## Calculated elastic constant C11, density, bulk modulus and shear modulus for crystals that contain sodium

Here are elastic constant C11, density, bulk modulus and shear modulus for 7 crystals that contain sodium. Every value was calculated with optB88-vdW, using SIESTA.

| crystal | C11 (GPa) | density (g/cm³) | bulk modulus (GPa) | shear modulus (GPa) |
|---|---|---|---|---|
| Na2Zn (I4/mcm) | 32.45 | 2.446 | 22 | 12.5 |
| NaBr (rock salt) | 48.62 | 3.201 | 23 | 13.0 |
| NaBi (P4/mmm) | 70.37 | 6.625 | 29 | 14.9 |
| NaCu2 (cubic Laves) | 107.82 | 5.357 | 68 | 36.9 |
| NaNbSe2 (P6_3/mmc) | 130.85 | 5.443 | 67 | 42.6 |
| NaPt2 (cubic Laves) | 199.24 | 12.606 | 129 | 70.8 |
| NaNbO2 (P6_3/mmc) | 364.24 | 5.518 | 154 | 107.5 |

For Na2Zn the density is 2.446 g/cm³, the lowest in the set, whereas NaPt2 reaches 12.606 g/cm³, the highest. By and large, the shear modulus is higher for crystals whose density is higher. An exception shows up with NaBi, whose density of 6.625 g/cm³ is higher than that of NaNbSe2 (5.443 g/cm³). Its shear modulus, 14.9 GPa, is nonetheless lower than the 42.6 GPa of NaNbSe2. With density values of 5.443 g/cm³ and 5.518 g/cm³, NaNbSe2 and NaNbO2 are nearly matched, whereas their shear modulus comes out at 42.6 GPa and 107.5 GPa.